Density, density of states near the Fermi level, mean nearest-neighbour distance and formation energy, crystals that contain osmium

The table below holds density, density of states near the Fermi level, mean nearest-neighbour distance and formation energy for 9 crystals that contain osmium. All values were calculated with r2SCAN using VASP.

<table>
<tr><th>crystal</th><th>structure</th><th>density (g/cm³)</th><th>DOS within 0.2 eV of the Fermi level (states/eV per atom)</th><th>mean nearest-neighbour distance (Å)</th><th>formation energy (eV/atom)</th></tr>
<tr><td>Ba2AlOsS6</td><td>Fm-3m</td><td>5.3</td><td>0.8</td><td>2.5742</td><td>-1.1477</td></tr>
<tr><td>Ba2AlOsSe6</td><td>Fm-3m</td><td>6.4</td><td>1.0</td><td>2.7118</td><td>-0.9425</td></tr>
<tr><td>OsSe4</td><td>C2/m</td><td>7.6</td><td>0.3</td><td>2.4380</td><td>-0.0557</td></tr>
<tr><td>Ba2TaOsO6</td><td>P4/mmm</td><td>9.1</td><td>0.4</td><td>2.1630</td><td>-2.6359</td></tr>
<tr><td>OsB2</td><td>Pmmn</td><td>12.7</td><td>0.2</td><td>1.9401</td><td>-0.2240</td></tr>
<tr><td>Cd3Os4Si3</td><td>C2/m</td><td>12.9</td><td>0.7</td><td>2.5155</td><td>0.0761</td></tr>
<tr><td>AlOs3</td><td>Fm-3m</td><td>17.6</td><td>1.0</td><td>2.6367</td><td>0.1949</td></tr>
<tr><td>Os3Ge</td><td>P6_3/mmc</td><td>18.8</td><td>1.1</td><td>2.6476</td><td>0.5327</td></tr>
<tr><td>NiPt2Os</td><td>P4/mmm</td><td>19.1</td><td>1.2</td><td>2.6870</td><td>0.1889</td></tr>
</table>

- The highest density belongs to NiPt2Os (19.1 g/cm³) and the lowest to Ba2AlOsS6 (5.3 g/cm³).
- In most rows a higher density goes with a higher formation energy.
- Counterexample: density of Ba2TaOsO6 is higher than that of Ba2AlOsSe6 (9.1 g/cm³, 6.4 g/cm³), yet the formation energy of Ba2TaOsO6 is lower (-2.6359 eV/atom, -0.9425 eV/atom).
- Crystals that contain barium: 3, mean density 6.9 g/cm³. All others: mean 14.8 g/cm³.